Listed below are 7 crystals that contain nitrogen with their formation energy and effective electron mass, as calculated with PBE in CP2K. Mean atomic masses were taken from the composition given by each formula and were not part of the calculated results.

| crystal | structure | formation energy (eV/atom) | mean atomic mass (u) | electron mass (mₑ) |
|---|---|---|---|---|
| Hf3Si3N8 | Imm2 | -1.13 | 52.3 | 0.47 |
| Ge2SiN4 | P2_1/m | -0.31 | 32.8 | 0.34 |
| Y3Sc2InN6 | P3m1 | -1.47 | 46.3 | 0.34 |
| BiNO4 | I4_1/amd | -0.17 | 47.8 | 0.75 |
| ScAlGaN3 | Cmcm | -0.96 | 30.6 | 0.46 |
| Ge5SnN8 | I-4 | 0.16 | 42.4 | 0.16 |
| ZrWN2O2 | Pc | -1.75 | 55.8 | 0.93 |

- The effective electron mass ranged from 0.16 mₑ for Ge5SnN8 to 0.93 mₑ for ZrWN2O2.
- The crystals with the larger effective electron mass generally also had the higher mean atomic mass.
- Compared with Ge5SnN8, ScAlGaN3 had a larger effective electron mass, 0.46 mₑ against 0.16 mₑ, but a lower mean atomic mass, 30.6 u against 42.4 u, contrary to the tendency.